**A comparison of linear thermal expansion coefficient at 300 K, lattice parameter a, elastic constant C12 and shear modulus in crystals with the Heusler structure**

The table gives calculated values of the linear thermal expansion coefficient at 300 K, lattice parameter a, elastic constant C12 and shear modulus for 10 crystals with the Heusler structure. The calculations were done in UPET with PET-OMAD-S.

| crystal | linear thermal expansion at 300 K (×10⁻⁶/K) | a (Å) | C12 (GPa) | shear modulus (GPa) |
|---|---|---|---|---|
| LuRu2Sn | 9 | 6.46 | 104.69 | 77.0 |
| TiAlNi2 | 13 | 5.83 | 140.53 | 65.0 |
| ZrInNi2 | 14 | 6.23 | 120.22 | 54.7 |
| LiGa2Ir | 14 | 6.01 | 122.81 | 33.9 |
| TiAlPd2 | 14 | 6.18 | 147.08 | 39.2 |
| HfNi2Sn | 15 | 6.20 | 136.00 | 51.6 |
| MgScAu2 | 16 | 6.60 | 85.59 | 38.5 |
| LuNi2Sn | 17 | 6.32 | 103.06 | 43.3 |
| LiIn2Pd | 20 | 6.51 | 72.63 | 25.8 |
| LiAlAg2 | 21 | 6.24 | 70.49 | 32.9 |

In most cases, a crystal with a higher shear modulus has a smaller linear thermal expansion coefficient at 300 K. An exception is LuNi2Sn: its shear modulus is higher than that of LiGa2Ir (43.3 GPa against 33.9 GPa), yet its linear thermal expansion coefficient at 300 K is larger (17 ×10⁻⁶/K against 14 ×10⁻⁶/K). For the crystals that contain lithium, 3 in total, the mean shear modulus is 30.9 GPa. For the rest it is 52.8 GPa.